## Films with (11-20) faces: electron affinity, ionisation energy and minimum direct gap

The table below lists the electron affinity, ionisation energy and minimum direct gap of 15 films with (11-20) faces, which we calculate with AM05 in SIESTA 5.4.2. The crystal structures come from an earlier relaxation with PBE.

```
crystal,crystal structure,film,electron affinity (eV),ionisation energy (eV),minimum direct gap (eV)
GaInP2(11-20),P3m1,6.1 Å,4.22,5.35,1.38
Al2GaP3(11-20),P3m1,5.8 Å,4.94,5.34,0.52
Si(11-20),R-3,"11.8 Å, H-capped",3.85,4.43,0.76
TiSi3C4(11-20),P3m1,7.8 Å,3.72,4.45,0.78
AlInAs2(11-20),R3m,6.3 Å,4.57,5.08,0.60
AlH3(11-20),R-3c,11.2 Å,4.87,6.34,1.84
Al5As3P2(11-20),R3m,6.0 Å,4.99,5.25,0.29
Al3AsP2(11-20),P3m1,9.9 Å,4.47,5.32,1.02
Al2In3P5(11-20),R3m,8.2 Å,3.87,5.34,1.68
Ga3SbAs2(11-20),P3m1,6.3 Å,4.46,4.79,0.56
MgCdSe2(11-20),P3m1,6.5 Å,3.61,5.99,2.37
AlGaSbAs(11-20),R3m,4.2 Å,3.47,5.08,1.73
Al4SbAs2P(11-20),R3m,4.1 Å,3.48,5.40,1.95
Al2BiAs(11-20),P3m1,6.4 Å,4.19,4.50,0.60
Cd4SeS3(11-20),P3m1,6.4 Å,3.87,5.99,2.12
```

The minimum direct gap ranges from 0.29 eV for Al5As3P2(11-20) to 2.37 eV for MgCdSe2(11-20). The table shows a general tendency for the ionisation energy to increase along with the minimum direct gap, although not in every case. Si(11-20) and Al5As3P2(11-20) go against this tendency: Si(11-20) has the larger minimum direct gap (0.76 eV against 0.29 eV), yet its ionisation energy is lower (4.43 eV against 5.25 eV).